Take 11 crystals with the cubic perovskite structure that contain fluorine. Their minimum direct gaps were worked out with G0W0@PBE in ABINIT, and that is what the table shows. The geometries used here come from an earlier relaxation with PBEsol. Unlike the other columns, the mean atomic mass follows from the formula alone.

| crystal | minimum direct gap (eV) | mean atomic mass (u) |
|---|---|---|
| KMgF3 | 11.69 | 24 |
| RbMgF3 | 11.40 | 33 |
| CsCaF3 | 10.42 | 46 |
| BaLiF3 | 9.91 | 40 |
| BaNaF3 | 9.43 | 43 |
| KZnF3 | 8.87 | 32 |
| RbZnF3 | 8.37 | 42 |
| KCdF3 | 8.02 | 42 |
| RbCdF3 | 7.86 | 51 |
| KBaF3 | 7.56 | 47 |
| CsCdF3 | 7.47 | 60 |

If you run down the column, KMgF3 has the largest minimum direct gap at 11.69 eV, and CsCdF3 has the smallest at 7.47 eV. On the whole, the larger the minimum direct gap, the lower the mean atomic mass, as a rule rather than without fail. An exception is CsCaF3: its minimum direct gap is larger than that of KZnF3 (10.42 eV against 8.87 eV), yet its mean atomic mass is higher (46 u against 32 u). Take KCdF3 8.02 eV, RbCdF3 7.86 eV, CsCdF3 7.47 eV: only one element changes, down its group, and the minimum direct gap drops steadily along the way. Averaged over the 3 crystals that contain cadmium, the minimum direct gap is 7.78 eV. For the remaining ones it is 9.71 eV.